Electron affinity, minimum direct gap and ionisation energy for a set of films that contain tellurium

Below, 8 films that contain tellurium are compared by their electron affinity, minimum direct gap and ionisation energy. Every entry is a calculated result, obtained with PBE in Quantum ESPRESSO 7.5. Each crystal structure had first been relaxed using PBEsol.

| crystal | crystal structure | film | electron affinity (eV) | minimum direct gap (eV) | ionisation energy (eV) |
|---|---|---|---|---|---|
| MgZnTe2(11-20) | R3m | 8.8 Å | 3.3 | 2.16 | 5.496 |
| CdTe(11-20) | wurtzite | 9.2 Å | 3.6 | 1.72 | 5.354 |
| Pb5Te2Se3(100) | C2/m | 12.7 Å | 3.8 | 1.01 | 4.780 |
| LiSbTe2(11-20) | R-3m | 8.5 Å | 4.0 | 0.97 | 4.598 |
| Cd2TeSe(11-20) | P3m1 | 11.1 Å | 4.1 | 1.31 | 5.400 |
| Sc2GeTe3Se(100) | Imm2 | 8.6 Å | 4.2 | 0.55 | 4.547 |
| PdTe2(001) | Pa-3 | 6.6 Å | 4.6 | 0.42 | 4.838 |
| InTe(110) | C2/m | 8.3 Å | 4.7 | 0.84 | 5.141 |

The electron affinity ranges from 3.3 eV for MgZnTe2(11-20) to 4.7 eV for InTe(110). The table shows a tendency for the minimum direct gap to decrease as the electron affinity increases. The tendency does not hold for Cd2TeSe(11-20) and Pb5Te2Se3(100). Of the two, Cd2TeSe(11-20) has the larger electron affinity, at 4.1 eV compared with 3.8 eV. Its minimum direct gap, however, is larger: 1.31 eV compared with 1.01 eV.